Minimum direct gaps of crystals that contain phosphorus

The following table gives calculated minimum direct gaps for 9 crystals that contain phosphorus. The calculations used PBE and were carried out in GPAW. The structures used here were first relaxed with PBEsol. The tabulated values were then calculated on those fixed structures. The mean atomic mass follows from the formula, so it does not depend on the method used.

```
crystal            mean atomic mass (u)  minimum direct gap (eV)
SrCd2P2 (P-3m1)                    74.9                     0.86
Ga2InAs2P (I-4m2)                  72.5                     0.47
GaIn3P4 (Amm2)                     67.3                     0.64
Ga2InP3 (C222_1)                   57.9                     1.36
AlInP2 (Pmc2_1)                    50.9                     1.69
Al2GaInP4 (Cm)                     45.3                     1.77
Al2AsP (Pmc2_1)                    40.0                     1.77
GaAlP2 (Pmn2_1)                    39.7                     1.61
Li16TaNbP8O (R3)                   24.0                     1.93
```

The minimum direct gap spans a range from 0.47 eV for Ga2InAs2P up to 1.93 eV for Li16TaNbP8O. The table shows an inverse tendency between mean atomic mass and minimum direct gap. A higher mean atomic mass mostly comes with a smaller minimum direct gap.

A counterexample: Al2GaInP4 (mean atomic mass 45.3 u, minimum direct gap 1.77 eV) and GaAlP2 (mean atomic mass 39.7 u, minimum direct gap 1.61 eV). The mean atomic mass of Al2GaInP4 is higher, yet its minimum direct gap is larger. The mean minimum direct gap is 1.71 eV among the 4 crystals that contain aluminium and 1.05 eV among those that do not.

Keep in mind that these calculations say nothing about whether every crystal listed can actually be made. Some are known only on paper.